Crystals that contain tin compared by densities of states near the Fermi level

Calculations with PBEsol in VASP 6.6.1 gave the densities of states near the Fermi level of the 10 crystals that contain tin in this table. The structures had been relaxed beforehand with a different method, PBE. The mean atomic mass needs no calculation of the crystal. The formula gives it.

```
crystal,structure,mean atomic mass (u),DOS within 0.2 eV of the Fermi level (states/eV per atom)
AuPtSn8,C222,134.17,0.416
HfSnSe4,Cmmm,102.18,0.217
Cu2AgSn,P2_1/m,88.42,0.280
Ge3Sn,R3m,84.15,0.084
SnAs2Te2S2,I-4m2,83.98,0.604
Ni2CuSn,Amm2,74.91,0.627
MnAlCoSn,F-43m,64.89,0.633
BaSrSnPbO6,Pmm2,64.69,0.059
LiSn2C4,Amm2,41.77,0.276
Li3ZnSn,R3m,40.98,0.217
```

The highest density of states near the Fermi level belongs to MnAlCoSn, at 0.633 states/eV per atom, and the lowest density of states near the Fermi level to BaSrSnPbO6, at 0.059 states/eV per atom. Sorting by mean atomic mass does not sort the crystals by density of states near the Fermi level in any clear way. With almost equal mean atomic mass, 84.15 u for Ge3Sn and 83.98 u for SnAs2Te2S2, the two still differ clearly in density of states near the Fermi level, 0.084 states/eV per atom against 0.604 states/eV per atom.